### Computed net spin moments per atom for crystals that contain manganese

The table gives the net spin moments per atom calculated for 7 crystals that contain manganese. The calculations were performed with VASP at the r2SCAN level. The structures used here were obtained from a preceding relaxation with LDA. No calculation is involved in the mean atomic mass, which is fixed by the formula of each compound.

```
crystal	net moment per atom (μB)	mean atomic mass (u)
MnPdGe (P-62m)	1.17	78
SrMn2BiSb (P3m1)	0.00	106
Mn4Ni3Pd (Im-3m)	0.06	63
MnFe2Ni8Pt (Pmmm)	1.30	69
Mn4Zn3Pd (Im-3m)	0.00	65
MnFe3Ge8 (C222)	0.47	67
LaMn2BiSb (P3m1)	0.05	116
```

No consistent trend linking the mean atomic mass to the net spin moment per atom can be identified from the values listed.